# Computed bulk modulus, formation energy, volume per atom and Young's modulus for crystals of space group Cm that contain phosphorus

Here are the bulk modulus, formation energy, volume per atom and Young's modulus of 10 crystals of space group Cm that contain phosphorus, as obtained from PET-MAD-S 1.6 calculations with UPET 0.3.1.

```
crystal      bulk modulus (GPa)  formation energy (eV/atom)  volume per atom (Å³)  Young's modulus (GPa)
Ga6Sb4AsP                    55                       -0.29                 26.22                  86.25
Ga5SbAs3P                    62                       -0.40                 23.38                  99.46
Al6SbAsP4                    70                       -0.60                 22.25                 104.79
AlGa2AsP2                    74                       -0.56                 21.15                 113.11
Al5Ga3As4P4                  72                       -0.36                 22.09                 105.54
Al3AsP2                      75                       -0.69                 21.30                 111.95
Al3Ga3AsP5                   77                       -0.61                 20.78                 116.37
AlGa5SbP5                    72                       -0.46                 21.59                 109.69
Al4InSb2P3                   63                       -0.43                 24.85                  87.30
Al5In2AsP6                   73                       -0.60                 22.23                 102.26
```

- There is a tendency for the bulk modulus to be lower where the formation energy is higher.
- Al5Ga3As4P4 and Al4InSb2P3 go against this: the formation energy of Al5Ga3As4P4 is higher (-0.36 eV/atom against -0.43 eV/atom), yet its bulk modulus is higher (72 GPa against 63 GPa).
- The formation energy ranges from -0.69 eV/atom for Al3AsP2 up to -0.29 eV/atom for Ga6Sb4AsP.